Calculated values of maximum atomic spin moment and maximum gap near the Fermi level across point defects in crystals that contain nitrogen

Using GPAW 26.7.0 at the PBEsol level, we calculated the maximum atomic spin moment and maximum gap near the Fermi level of 9 point defects in crystals that contain nitrogen. The results are tabulated below. Before these calculations, all structures had been relaxed with r2SCAN.

```
crystal      crystal structure                                      defect  max. spin moment of an atom (μB)  max. gap near the Fermi level (eV)
Al3Ga2In3N8                 Pm                                     6.25% C                             0.178                               0.789
Ta3NbN4O4                   Cm                                       25% C                             0.182                               1.036
CuPN2                    I-42d                  Pt-doped, cell of 32 atoms                             0.488                               1.079
Si3Ge3N8                    C2                  Sb-doped, cell of 28 atoms                             0.159                               1.251
Al3Ga5N8                  P3m1  Ga vacancy (site 5 of 5), cell of 47 atoms                             0.277                               1.643
BeSiN2                  Pna2_1                  Bi-doped, cell of 64 atoms                             0.122                               2.339
ScAlN2                      Cm                  Ti-doped, cell of 24 atoms                             0.409                               2.612
Si5GeN8                     Pm  Si vacancy (site 2 of 5), cell of 27 atoms                             0.374                               3.201
BN                           –            O-doped, sheet, cell of 32 atoms                             0.033                               4.483
```

In terms of maximum gap near the Fermi level, the extremes are O-doped BN (4.483 eV) and Al3Ga2In3N8 with 6.25% C (0.789 eV). The maximum gap near the Fermi level does not appear to follow the maximum atomic spin moment in any consistent way here.